Here 6 crystals of space group P4/mmm that contain nitrogen are listed with bulk modulus and lattice parameter a. These values were calculated in the unnamed plane-wave code with LDA.

```
crystal    bulk modulus (GPa)   a (Å)
TiMoN2                  352.1  2.9821
Mn6NiIrN2               338.1  3.6566
HfTiN2                  303.3  3.0749
ZrTiN2                  293.1  3.0987
ScTiN2                  271.0  3.0350
TiInN2                  233.3  3.0897
```

Sorting the table by the lattice parameter a does not bring the bulk moduli into any clear order. At 3.6566 Å, Mn6NiIrN2 has the largest lattice parameter a in the table. At the other end stands TiMoN2, with 2.9821 Å. The crystals ZrTiN2 and TiInN2 have nearly the same lattice parameter a, 3.0987 Å and 3.0897 Å. Their bulk modulus differs clearly, with 293.1 GPa for ZrTiN2 and 233.3 GPa for TiInN2.